For 7 point defects in crystals that contain carbon, the distance to the site's neighbours, change in volume per atom and maximum gap near the Fermi level listed here were obtained from calculations with PBE, carried out in CP2K.

| crystal | crystal structure | defect | mean distance to neighbours (Å) | change in volume (%) | max. gap near the Fermi level (eV) |
|---|---|---|---|---|---|
| Cs4PdPtC4 | P-3m1 | 8.33% Ba | 3.77 | -2.05 | 1.3 |
| Si4SnC5 | Cm | B-doped, cell of 30 atoms | 1.95 | 1.36 | 1.2 |
| GeC | zinc blende | As-doped, cell of 32 atoms | 2.34 | 4.45 | 1.1 |
| ZrSiC2 | P6_3mc | Ga-doped, cell of 32 atoms | 2.11 | 1.27 | 0.9 |
| SnC | zinc blende | 6.25% N | 2.25 | 0.23 | 0.8 |
| TiSi5C6 | P3m1 | 20% P | 1.87 | -0.56 | 0.5 |
| Si8Ge3C5 | P-4 | As-doped, cell of 32 atoms | 2.41 | 4.14 | 0.3 |

The maximum gap near the Fermi level and the distance to the site's neighbours do not appear to be related in any systematic way here. The largest maximum gap near the Fermi level in the table belongs to Cs4PdPtC4 with 8.33% Ba (1.3 eV). The smallest is that of As-doped Si8Ge3C5 (0.3 eV).